For 8 elemental crystals, we calculated the density and volume per atom using PBE as implemented in VASP 6.6.1, and the results are collected here.

```
crystal,density (g/cm³),volume per atom (Å³)
In (P-62m),6.80,28.0
Cs (Fm-3m),1.55,142.3
Co (C2/m),9.51,10.3
Mg (P2_1/c),1.75,23.1
Fe (Immm),8.59,10.8
Cs (Fmmm),1.88,117.5
Mg (Fm-3m),1.43,28.1
Rh (bcc),11.79,14.5
```

The density is highest for Rh (11.79 g/cm³) and lowest for Mg (Fm-3m) (1.43 g/cm³). As a general tendency, the volume per atom is smaller in crystals whose density is higher. For In and Mg (P2_1/c) the pattern is reversed: In leads in density (6.80 g/cm³ against 1.75 g/cm³), yet its volume per atom is larger (28.0 Å³ against 23.1 Å³). The higher density of In compared with Mg (P2_1/c) follows from its mean atomic mass of 115 u against 24 u, which outweighs its larger volume per atom.

Calculations with PBE typically overestimate volumes slightly, so the densities are slightly underestimated.